## The mean nearest-neighbour distance and formation energy of crystals of four elements

For 6 crystals of four elements I calculated the mean nearest-neighbour distance and formation energy with SevenNet-l3i5, running the calculations in SevenNet. The results are in the table that follows. The mean atomic mass is given by the formula and does not depend on the calculations.

\begin{tabular}{lrrr}
\hline
crystal & mean nearest-neighbour distance (Å) & mean atomic mass (u) & formation energy (eV/atom) \\
\hline
Si2GeSnO8 (P1) & 1.6903 & 31 & -2.1201 \\
Zr2HfVN2 (Amm2) & 2.1235 & 73 & -1.0895 \\
Sc2ZrPbO6 (I-42m) & 2.1585 & 48 & -2.7826 \\
ZrHfCd2O6 (P4/mmm) & 2.2242 & 59 & -2.1734 \\
PdPtSiGe (Pm) & 2.4966 & 101 & -0.5595 \\
Mg4Hg2TeSe5 (P3m1) & 2.6525 & 85 & -0.8454 \\
\hline
\end{tabular}

As a tendency, the mean atomic mass and the formation energy rise together in this table. The tendency does not hold for Sc2ZrPbO6 and Si2GeSnO8. The mean atomic mass of Sc2ZrPbO6 is 48 u and that of Si2GeSnO8 is 31 u, but the formation energy of Sc2ZrPbO6, -2.7826 eV/atom, is lower than the -2.1201 eV/atom of Si2GeSnO8. Averaged over the 3 crystals that contain oxygen, the formation energy is -2.3587 eV/atom, compared with -0.8315 eV/atom for the remaining crystals. Of all the crystals here, PdPtSiGe has the highest formation energy (-0.5595 eV/atom), while Sc2ZrPbO6 has the lowest (-2.7826 eV/atom).

Calculations of this kind do not show whether all of these crystals can be made, and some of them exist only on paper.